### Crystals of three elements: calculated mean nearest-neighbour distance and formation energy

Calculated values only: mean nearest-neighbour distance and formation energy of 10 crystals of three elements, obtained with MACE at the MACE-MPA-0+D3(BJ) level. No calculation lies behind the mean atomic mass. It is fixed by the composition in the formula.

| crystal | structure | mean nearest-neighbour distance (Å) | formation energy (eV/atom) | mean atomic mass (u) |
|---|---|---|---|---|
| Zn5Cd3O8 | Pm | 2.022 | -1.3968 | 50 |
| Si3Sb2O9 | P6_3/m | 1.687 | -2.4845 | 34 |
| Ba2SI2 | Ibam | 3.175 | -2.0942 | 112 |
| Li3AsO4 | Pmn2_1 | 1.810 | -2.1233 | 20 |
| LuYO3 | R32 | 2.204 | -3.8291 | 62 |
| MgSiO3 | C2/m | 1.778 | -2.8358 | 20 |
| ZrTiO4 | P-4m2 | 1.994 | -3.2738 | 34 |
| ScSiSe3 | R-3 | 2.365 | -1.1080 | 62 |
| CsCdCl3 | cubic perovskite | 2.853 | -1.7006 | 70 |
| Ga2PN | P3m1 | 2.081 | -0.2736 | 46 |

At 3.175 Å, the mean nearest-neighbour distance of Ba2SI2 is the largest in the set, while Si3Sb2O9 sits at the bottom with 1.687 Å. In general, mean atomic mass and mean nearest-neighbour distance go up together here, with a few departures. Si3Sb2O9 and Li3AsO4 go against this: Si3Sb2O9 has the higher mean atomic mass (34 u against 20 u), yet its mean nearest-neighbour distance is smaller, 1.687 Å against 1.810 Å.